The table collects the calculated volume per atom, band gap and density of 17 crystals that contain scandium, obtained with PBE as implemented in CP2K 2026.2. No calculation is required for the mean atomic mass, which is determined by the formula.

| crystal | structure | volume per atom (Å³) | band gap (eV) | density (g/cm³) | mean atomic mass (u) |
|---|---|---|---|---|---|
| ScAlSi2O7 | C2 | 10.716 | 4.5 | 3.4 | 22 |
| ScZnAlO4 | R3m | 11.135 | 3.2 | 4.3 | 29 |
| ScAl2BiO6 | P-3m1 | 11.869 | 2.0 | 5.7 | 40 |
| YScAl2O6 | P4/mmm | 9.918 | 1.8 | 4.8 | 28 |
| Sc2GaN3 | Cm | 13.044 | 1.7 | 4.3 | 34 |
| ScAlCu2O4 | P-3m1 | 11.720 | 1.7 | 4.7 | 33 |
| YSc4Al2InN8 | Pm | 11.450 | 0.8 | 5.0 | 34 |
| Sc2GeTe2S2 | I-4m2 | 24.871 | 0.4 | 4.6 | 69 |
| YSc2AlO6 | P4/mmm | 13.082 | 0.0 | 3.8 | 30 |
| MgSc2V2Cd | Cmmm | 19.640 | 0.0 | 4.6 | 55 |
| ScGaN2 | P4/mmm | 10.833 | 0.0 | 5.5 | 36 |
| Li3Sc | Cu3Au type | 21.710 | 0.0 | 1.3 | 16 |
| MgScHC | P4/mmm | 11.701 | 0.0 | 2.9 | 21 |
| ScFePd | Imma | 16.239 | 0.0 | 7.1 | 69 |
| YMgScOs | F-43m | 20.465 | 0.0 | 7.1 | 87 |
| La2Sc2SiSn | I4mm | 27.760 | 0.0 | 5.1 | 86 |
| Sc2Ga2SbAsP2 | Pmm2 | 26.511 | 0.0 | 3.8 | 61 |

In most cases, the mean atomic mass is higher where the density is higher. The tendency does not hold for YScAl2O6 and Sc2Ga2SbAsP2. With a density of 4.8 g/cm³, YScAl2O6 exceeds Sc2Ga2SbAsP2 (3.8 g/cm³), but its mean atomic mass, 28 u, is lower than that of Sc2Ga2SbAsP2, 61 u. The lower density of Sc2Ga2SbAsP2 cannot be attributed to lighter atoms, since its atoms are heavier than those of YScAl2O6. It arises instead from a larger volume per atom, 26.511 Å³ against 9.918 Å³.